# Crystals that contain arsenic: calculated mean nearest-neighbour distance, band gap and density

The table below lists the mean nearest-neighbour distance, band gap and density of 12 crystals that contain arsenic, which I calculated with PBE+D3 in Quantum ESPRESSO. Unlike the other columns, the mean atomic mass came from the formula alone.

| crystal | structure | mean nearest-neighbour distance (Å) | mean atomic mass (u) | band gap (eV) | density (g/cm³) |
|---|---|---|---|---|---|
| K2ZnPbAs2 | P-6m2 | 3.0062 | 83.44 | 0.00 | 4.384 |
| Au3As | Cu3Au type | 2.9214 | 166.46 | 0.00 | 15.678 |
| K2ZnHgAs2 | P-6m2 | 2.9005 | 82.33 | 0.00 | 4.742 |
| CaCd2As2 | P-3m1 | 2.7717 | 82.95 | 0.32 | 5.788 |
| InAs | zinc blende | 2.6522 | 94.87 | 0.00 | 5.484 |
| Ca3AsN | Pm-3m | 2.5545 | 41.83 | 0.69 | 3.307 |
| Al2SbAs | P-4m2 | 2.5414 | 62.66 | 0.71 | 3.972 |
| Zn2AsI | P3m1 | 2.4916 | 83.15 | 0.27 | 5.024 |
| GaAs | zinc blende | 2.4700 | 72.32 | 0.33 | 5.176 |
| GaAlAs2 | P3m1 | 2.4655 | 61.64 | 0.70 | 4.420 |
| AlAs | zinc blende | 2.4645 | 50.95 | 1.47 | 3.671 |
| AlB3As4 | Pmm2 | 2.0133 | 44.89 | 0.40 | 3.696 |

Of all the crystals in the table, K2ZnPbAs2 came out with the largest mean nearest-neighbour distance, 3.0062 Å, while AlB3As4 came out with the smallest mean nearest-neighbour distance, 2.0133 Å. The mean nearest-neighbour distance and the band gap tended to move in opposite directions: where the mean nearest-neighbour distance was larger, the band gap was mostly smaller. This did not hold for Al2SbAs compared with AlB3As4. With a larger mean nearest-neighbour distance of 2.5414 Å against 2.0133 Å, Al2SbAs still had a larger band gap, 0.71 eV against 0.40 eV. PBE+D3 usually gives band gaps below those found in measurements.